Here are 10 crystals of four elements with their maximum atomic spin moment and band gap on the k-point mesh. The values come from PBE+U calculations run in VASP 6.6.1. Zero stands for any gap under 0.1 eV.

| crystal | structure | max. spin moment of an atom (μB) | gap on the k-point mesh (eV) |
|---|---|---|---|
| Ba2Sr2Ni3F14 | P-62m | 1.84 | 5.12 |
| NaTaCoO4 | P4_322 | 2.72 | 3.03 |
| K6TiCrO7 | Pc | 1.95 | 2.32 |
| Cd2Co2OF6 | I4_1/amd | 2.79 | 1.50 |
| MgCoSnO4 | Pnma | 2.72 | 0.86 |
| BaLaMn2O6 | P4/mmm | 3.63 | 0.00 |
| Gd3Au6Si2Sn3 | Pmmn | 6.96 | 0.00 |
| SrGd2Pd6P6 | Immm | 6.90 | 0.00 |
| CrCu2OF4 | Cmcm | 3.00 | 0.00 |
| Na3CoAg3O4 | P6_3mc | 2.59 | 0.00 |

Going up in band gap on the k-point mesh, the maximum atomic spin moment mostly goes down: a larger band gap on the k-point mesh tends to come with a smaller maximum atomic spin moment. One exception is Cd2Co2OF6 compared with Na3CoAg3O4: the band gap on the k-point mesh of Cd2Co2OF6 is larger (1.50 eV against 0.00 eV), but its maximum atomic spin moment is larger, at 2.79 μB against 2.59 μB.